The table holds mean nearest-neighbour distance and density for 11 crystals of space group P4/mmm that contain oxygen. The values come from SevenNet-0 calculations run in SevenNet 0.13.0. Mean atomic mass comes from the formula alone, not from the calculations.

| crystal | mean nearest-neighbour distance (Å) | density (g/cm³) | mean atomic mass (u) |
|---|---|---|---|
| HfSn2Pb3O9 | 2.2312 | 9.2 | 78.77 |
| LiHf2BiO6 | 2.2038 | 8.1 | 66.89 |
| Ba3HfSn2O9 | 2.2658 | 7.3 | 64.79 |
| Ba2TiPbO6 | 2.2100 | 7.0 | 62.57 |
| Ti2SnPbO6 | 2.1402 | 6.9 | 51.76 |
| KNaTa2O6 | 2.1623 | 6.7 | 52.00 |
| La2AlNiO6 | 2.0603 | 6.7 | 45.95 |
| RbLaSn2O6 | 2.2178 | 6.6 | 55.78 |
| LuYTi2O6 | 2.0998 | 6.5 | 45.56 |
| LaYIn2O6 | 2.2420 | 6.4 | 55.35 |
| Ca2NbFeO6 | 2.1069 | 4.2 | 32.49 |

- On the whole, sorting by density also sorts by mean atomic mass, with some departures.
- An exception: Ti2SnPbO6, with density 6.9 g/cm³, has a mean atomic mass of 51.76 u, while RbLaSn2O6, with density 6.6 g/cm³, has 55.78 u. So Ti2SnPbO6 has the higher density, but its mean atomic mass is lower.
- Although the atoms of RbLaSn2O6 are heavier, it is less dense than Ti2SnPbO6, since each atom occupies more volume, 14.03 Å³ against 12.41 Å³.

The list may include crystals that cannot be made. Such calculations do not decide this, and some entries exist only on paper.